Crystals that contain vanadium: density, Drude plasma energy and mean nearest-neighbour distance

Here are 9 crystals that contain vanadium with their density, Drude plasma energy and mean nearest-neighbour distance. The values were calculated with PBE, using VASP 6.6.1. The mean atomic mass column did not need any calculation, since it comes straight from the chemical formula.

```
crystal  structure  mean atomic mass (u)  density (g/cm³)  Drude plasma energy (eV)  mean nearest-neighbour distance (Å)
VW          P4/nmm                   117             13.2                     7.071                                 2.66
VW          P4/mmm                   117             13.1                     6.434                                 2.67
TaV           Cmme                   116             12.0                     6.398                                 2.58
VW2N3          R32                    77             13.0                     6.102                                 2.15
HfVB4         Immm                    45              8.4                     5.046                                 1.98
VMn      CsCl type                    53              7.4                     4.706                                 2.49
ZrVC2       P4/mmm                    42              6.2                     4.508                                 2.21
VWAsC          R3m                    80             10.3                     3.685                                 2.23
V3CdN        Pm-3m                    56              7.1                     3.157                                 2.18
```

The Drude plasma energy is highest for VW (P4/nmm) (7.071 eV) and lowest for V3CdN (3.157 eV). As a rough guide, the crystals whose density is higher are mostly also the ones whose Drude plasma energy is higher. An example that does not fit is VWAsC, whose density of 10.3 g/cm³ is higher than the 7.4 g/cm³ of VMn, while its Drude plasma energy, at 3.685 eV, is lower than the 4.706 eV of VMn.